The table below lists density of states near the Fermi level and work function for 16 films with (010) faces, all calculated with PBE in Quantum ESPRESSO.

| crystal | crystal structure | film | DOS within 0.2 eV of the Fermi level (states/eV per atom) | work function (eV) |
|---|---|---|---|---|
| Al3Ni(010) | Pnma | 11.1 Å | 0.363 | 3.862 |
| Zr3Ti2VC6(010) | C2/m | 9.6 Å | 0.338 | 3.173 |
| TaW(010) | Cmmm | 11.5 Å | 0.836 | 4.768 |
| In8CuAu(010) | C222 | 17.9 Å | 0.414 | 3.889 |
| SrPb(010) | Cmcm | 12.4 Å | 0.420 | 2.345 |
| Ti2SiTe6(010) | C2/m | 5.4 Å | 0.903 | 4.817 |
| TiNbAl4(010) | Amm2 | 7.8 Å | 0.690 | 4.256 |
| MnNiP(010) | Pnma | 3.4 Å | 0.683 | 4.447 |
| NaLaNi2O4(010) | Amm2 | 3.6 Å | 0.316 | 2.558 |
| FeB(010) | – | 7 Å, Fe at the surface | 0.974 | 4.838 |
| HfTiN2(010) | Pmmn | 4.4 Å | 0.448 | 2.852 |
| VBiN2F2(010) | Cmmm | 3.8 Å | 0.660 | 5.177 |
| HfMo(010) | Cmmm | 9.8 Å | 1.137 | 4.097 |
| HfPtGe2(010) | Pmn2_1 | 11.7 Å | 0.555 | 3.857 |
| TiPtSi2(010) | Pmc2_1 | 4.7 Å | 0.795 | 4.763 |
| Nb5VN3(010) | Cm | 4.6 Å | 0.792 | 3.462 |

The work function of VBiN2F2(010) is largest in the table at 5.177 eV, while that of SrPb(010) is smallest at 2.345 eV. On the whole, crystals with a larger work function also have a higher density of states near the Fermi level, though not every pair follows this. Not every pair follows it. For VBiN2F2(010) the work function is 5.177 eV and for HfMo(010) it is 4.097 eV, but the density of states near the Fermi level of VBiN2F2(010) (0.660 states/eV per atom) is lower than that of HfMo(010) (1.137 states/eV per atom).